Calculated outward shift of the neighbours and maximum shift of a host atom of point defects in crystals that contain sulfur

Calculations with PBE+D3(BJ) in VASP 6.6.1 give the outward shift of the neighbours and maximum shift of a host atom for the 13 point defects in crystals that contain sulfur in the table below.

| crystal | crystal structure | defect | mean outward shift of neighbours (Å) | max. shift of a host atom (Å) |
|---|---|---|---|---|
| Ga4Te2SeS | P3m1 | S vacancy, cell of 31 atoms | 0.434 | 0.798 |
| Bi2Sb2Te5S | C2/m | Te vacancy (next to 4 Bi and 2 Sb), cell of 29 atoms | -0.209 | 0.289 |
| Pt2TeS3 | P3m1 | S-on-Te antisite, cell of 24 atoms | -0.055 | 0.160 |
| NbMo2Se3S3 | P3m1 | S-on-Mo antisite (site 1 of 2), cell of 36 atoms | 0.078 | 0.125 |
| Hf4Te3Se3S2 | P3m1 | Te-on-Se antisite (site 2 of 3), cell of 36 atoms | 0.074 | 0.085 |
| WS2 | P6_3/mmc | W vacancy, +2.4% biaxial strain in the (0001) plane, cell of 23 atoms | 0.030 | 0.084 |
| WMoTeS3 | P3m1 | Te-on-S antisite (site 1 of 3), cell of 24 atoms | 0.068 | 0.075 |
| W3MoSe7S | P3m1 | W vacancy (site 1 of 3), cell of 35 atoms | -0.058 | 0.067 |
| TaWSeS3 | P3m1 | S vacancy (site 1 of 3), cell of 23 atoms | -0.043 | 0.047 |
| WMoS4 | R3m | S vacancy (site 4 of 4), cell of 23 atoms | -0.031 | 0.042 |
| HfNbS4 | P-3m1 | Hf vacancy, cell of 23 atoms | -0.011 | 0.021 |
| ZrHf2SeS5 | P3m1 | Zr-on-Hf antisite (next to 6 S), cell of 36 atoms | 0.018 | 0.018 |
| NbWMo2S8 | P3m1 | W-on-Mo antisite (site 2 of 2), cell of 36 atoms | 0.000 | 0.005 |

We find no clear connection between the outward shift of the neighbours and the maximum shift of a host atom of these crystals. The 5 crystals that contain tellurium have a mean maximum shift of a host atom of 0.281 Å, the others one of 0.051 Å. The maximum shift of a host atom is largest for the S vacancy in Ga4Te2SeS, at 0.798 Å, and smallest for the W-on-Mo antisite in NbWMo2S8, at 0.005 Å.